# Table of ionisation energy, band gap and electron affinity for films that contain selenium

This memo reports ionisation energy, band gap and electron affinity for 9 films that contain selenium. All values come from vdW-DF-cx calculations in SIESTA. The crystal structures come from an earlier relaxation with PBEsol.

| crystal | crystal structure | film | ionisation energy (eV) | band gap (eV) | electron affinity (eV) |
|---|---|---|---|---|---|
| Zn3Hg2SeS4(010) | Imm2 | 7.9 Å | 5.38 | 1.218 | 4.165 |
| GaAgTeSe(010) | Cc | 8.6 Å | 5.26 | 1.388 | 3.868 |
| Zn4CdSe5(100) | I-4m2 | 8.1 Å | 5.64 | 1.962 | 3.678 |
| LiAgSe(100) | P2_1 | 8.2 Å | 5.15 | 1.781 | 3.365 |
| SnPbSeS(11-20) | R3m | 4.2 Å | 4.63 | 1.343 | 3.285 |
| SnPb4Se5(100) | I4/mmm | 4.3 Å | 4.66 | 1.382 | 3.276 |
| MgZnSe2(10-10) | P6_3mc | 3.5 Å | 5.99 | 2.864 | 3.122 |
| CdPbSeS(11-20) | R3m | 6.1 Å | 5.12 | 2.082 | 3.034 |
| CsGaSe3(010) | P2_1/c | 12.8 Å | 4.12 | 1.967 | 2.148 |

In general, where the band gap is larger, the electron affinity is smaller. One exception is Zn4CdSe5(100) compared with SnPb4Se5(100). Its band gap is larger (1.962 eV against 1.382 eV), while its electron affinity is larger (3.678 eV against 3.276 eV). Zn4CdSe5(100) and CsGaSe3(010) agree closely in band gap at 1.962 eV and 1.967 eV, but their electron affinities of 3.678 eV and 2.148 eV are clearly apart.